**Results for crystals that contain yttrium: mean nearest-neighbour distance and band gap**

The table below lists the mean nearest-neighbour distance and band gap of 17 crystals that contain yttrium, as they were calculated with MS2 in VASP 6.6.1. Unlike the other columns, the mean atomic mass was not calculated but taken from the chemical formula.

```
crystal           structure  mean nearest-neighbour distance (Å)  band gap (eV)  mean atomic mass (u)
YIr2            cubic Laves                                2.805            0.0                   158
YPbS2                P4/mmm                                2.864            0.0                    90
YRh3C                 Pm-3m                                2.244            0.0                    82
YAs               rock salt                                2.901            0.0                    82
YRh3B                 Pm-3m                                2.257            0.0                    82
YZn               CsCl type                                3.070            0.0                    77
Y3ScO                 Pm-3m                                2.632            0.0                    66
YIn3N4                Pm-3m                                2.362            0.0                    61
YS                rock salt                                2.754            0.0                    60
Rb2Y2S3O                 Pm                                2.679            2.6                    58
YN                rock salt                                2.442            0.4                    51
Y2ScInN4              I-4m2                                2.323            1.0                    49
Y2O3                   R-3c                                2.229            4.7                    45
Y2O3                  P-3m1                                2.265            4.5                    45
YSc8InN10               P-1                                2.236            0.7                    35
YScAlN3                C2/m                                2.107            0.6                    34
YAlO3      cubic perovskite                                1.991            3.2                    33
```

In most cases, a crystal with a larger mean nearest-neighbour distance than another also had a higher mean atomic mass. One exception was Rb2Y2S3O: its mean nearest-neighbour distance was larger than that of YRh3C (2.679 Å against 2.244 Å), yet its mean atomic mass, 58 u, was lower than the 82 u of YRh3C. A further exception was YS. Its mean nearest-neighbour distance (2.754 Å) was larger than that of YRh3B (2.257 Å), yet its mean atomic mass (60 u) was lower than the 82 u found for YRh3B.